### Results for films with (111) faces, work function, maximum atomic spin moment and density of states near the Fermi level

Calculated work function, maximum atomic spin moment and density of states near the Fermi level are given for 9 films with (111) faces. The calculations were done with PBE in GPAW.

```
crystal       crystal structure                     film  work function (eV)  max. spin moment of an atom (μB)  DOS within 0.2 eV of the Fermi level (states/eV per atom)
Fe3Ni(111)           Cu3Au type                    8.3 Å               4.832                               2.7                                                        1.2
Ni(111)                       –  10 Å, Ni at the surface               5.059                               0.7                                                        1.8
Ni2Pt3(111)                   –  12 Å, Ni at the surface               4.851                               0.9                                                        1.9
Fe4Ni(111)                    –   8 Å, Ni at the surface               4.423                               2.7                                                        1.0
Ni3Pt(111)           Cu3Au type                    4.2 Å               5.175                               0.8                                                        1.8
Co(111)                       –  14 Å, Co at the surface               5.024                               1.8                                                        1.1
VNi2Cu3(111)                  –   13 Å, V at the surface               4.084                               1.7                                                        0.8
Co3Ag(111)           Cu3Au type                    6.4 Å               4.904                               1.9                                                        0.9
Fe(111)                     bcc                    9.0 Å               3.912                               2.8                                                        1.2
```

At the top of the range in maximum atomic spin moment stands Fe(111), with 2.8 μB. At the bottom stands Ni(111), with 0.7 μB. When the crystals are compared, a larger maximum atomic spin moment is usually matched by a smaller work function. Fe3Ni(111) is an exception. Its maximum atomic spin moment is larger than that of VNi2Cu3(111) (2.7 μB against 1.7 μB). Yet its work function, 4.832 eV, is larger than that of VNi2Cu3(111), 4.084 eV. A mean maximum atomic spin moment of 2.7 μB is obtained for the 3 crystals that contain iron. The remaining crystals give 1.3 μB.